The table below lists the maximum shift of a host atom, outward shift of the neighbours and defect formation energy of 21 zinc vacancies in crystals that contain oxygen, as calculated with SevenNet-l3i5 in SevenNet.

| crystal | crystal structure | defect | max. shift of a host atom (Å) | mean outward shift of neighbours (Å) | defect formation energy (eV) |
|---|---|---|---|---|---|
| Mg3ZnO4 | R-3m | Zn vacancy, cell of 31 atoms | 0.09 | 0.08 | 4.6 |
| Zn2SiO4 | I-42d | Zn vacancy, cell of 27 atoms | 0.14 | 0.11 | 6.3 |
| Mg2ZnO3 | Immm | Zn vacancy, cell of 29 atoms | 0.14 | 0.11 | 4.3 |
| Mg2ZnCdO4 | P4mm | Zn vacancy, cell of 31 atoms | 0.16 | 0.15 | 3.2 |
| Mg3Zn2O5 | C2/m | Zn vacancy, cell of 29 atoms | 0.16 | 0.13 | 4.1 |
| Mg4Zn3O7 | Cm | Zn vacancy (site 3 of 3), cell of 27 atoms | 0.17 | 0.13 | 4.2 |
| Mg5ZnO6 | Amm2 | Zn vacancy, cell of 47 atoms | 0.20 | 0.16 | 4.9 |
| ZnO | zinc blende | Zn vacancy, cell of 31 atoms | 0.20 | 0.20 | 5.2 |
| MgZn2CdO4 | P3m1 | Zn vacancy (site 1 of 2), cell of 31 atoms | 0.26 | 0.21 | 5.4 |
| MgZn3O4 | P3m1 | Zn vacancy (site 1 of 3), cell of 31 atoms | 0.29 | 0.22 | 5.5 |
| MgZnSiO4 | I2_12_12_1 | Zn vacancy, cell of 27 atoms | 0.30 | 0.18 | 6.3 |
| Mg2Zn3O5 | R3m | Zn vacancy (site 3 of 3), cell of 29 atoms | 0.33 | 0.29 | 5.3 |
| HfZn2O4 | spinel | Zn vacancy, cell of 27 atoms | 0.33 | 0.21 | 5.2 |
| ZnSiO3 | C2/m | Zn vacancy, cell of 29 atoms | 0.33 | 0.10 | 4.1 |
| MgZnO2 | Cmmm | Zn vacancy, cell of 31 atoms | 0.35 | 0.27 | 5.7 |
| MgZn2O3 | P3m1 | Zn vacancy (site 2 of 4), cell of 35 atoms | 0.38 | 0.38 | 5.3 |
| MgZn5O6 | P3m1 | Zn vacancy (site 5 of 5), cell of 35 atoms | 0.40 | 0.38 | 5.2 |
| ZnCdO2 | P-4m2 | Zn vacancy, cell of 31 atoms | 0.43 | 0.43 | 4.9 |
| Zn4S3O | P-43m | Zn vacancy, cell of 31 atoms | 0.47 | 0.03 | 3.5 |
| Zn5CdO6 | R3 | Zn vacancy (site 1 of 3), cell of 23 atoms | 0.53 | 0.29 | 5.2 |
| MgZn7O8 | P3m1 | Zn vacancy (site 6 of 7), cell of 47 atoms | 0.64 | 0.39 | 4.9 |

The largest outward shift of the neighbours in the table belongs to the Zn vacancy in ZnCdO2 (0.43 Å). The smallest belongs to the Zn vacancy in Zn4S3O (0.03 Å). A tendency is apparent: where the maximum shift of a host atom is larger, the outward shift of the neighbours is usually larger as well. One exception is the Zn vacancy in Zn4S3O, compared with the Zn vacancy in ZnO. Although the maximum shift of a host atom of the Zn vacancy in Zn4S3O is larger (0.47 Å against 0.20 Å), its outward shift of the neighbours (0.03 Å) is smaller than that of the Zn vacancy in ZnO (0.20 Å). The energies listed are for neutral defects, where atoms are exchanged with the pure elements.